For 16 crystals that contain iron I calculated the maximum atomic spin moments with revPBE in GPAW. The results are in the table that follows. All structures used here had already been relaxed with PBEsol. The mean atomic mass in the table is not a calculated result. It follows directly from the chemical formula.

| crystal | mean atomic mass (u) | max. spin moment of an atom (μB) |
|---|---|---|
| Fe2TeO6 (P4_2/mnm) | 37 | 1.11 |
| FeMoB (P-62m) | 54 | 1.16 |
| Fe2Sn (Cmmm) | 77 | 1.78 |
| FeCoP (P-62m) | 49 | 1.78 |
| LaScFe4 (F-43m) | 68 | 2.00 |
| Fe2CoNiB2 (Cm) | 42 | 2.03 |
| Fe2Si (P6_3/mmc) | 47 | 2.07 |
| Fe2As (P4/nmm) | 62 | 2.22 |
| Zn4Fe3 (C2/m) | 61 | 2.27 |
| FeCo (CsCl type) | 57 | 2.65 |
| Fe3NiPt (P4mm) | 84 | 2.84 |
| FeCoNiPt (Pmmm) | 92 | 2.86 |
| Fe4N (Pm-3m) | 47 | 2.92 |
| TiFe2PbO6 (R3) | 46 | 3.68 |
| GaFeAs2O6 (R3) | 37 | 3.95 |
| MnFeP2O6 (R3m) | 27 | 4.03 |

- MnFeP2O6 has the largest maximum atomic spin moment in the table, at 4.03 μB, and Fe2TeO6 the smallest maximum atomic spin moment, at 1.11 μB.
- Mean atomic mass and maximum atomic spin moment do not appear to be related in any obvious way here.
- Mean maximum atomic spin moment: 3.19 μB for the 4 crystals that contain oxygen, 2.21 μB for the others.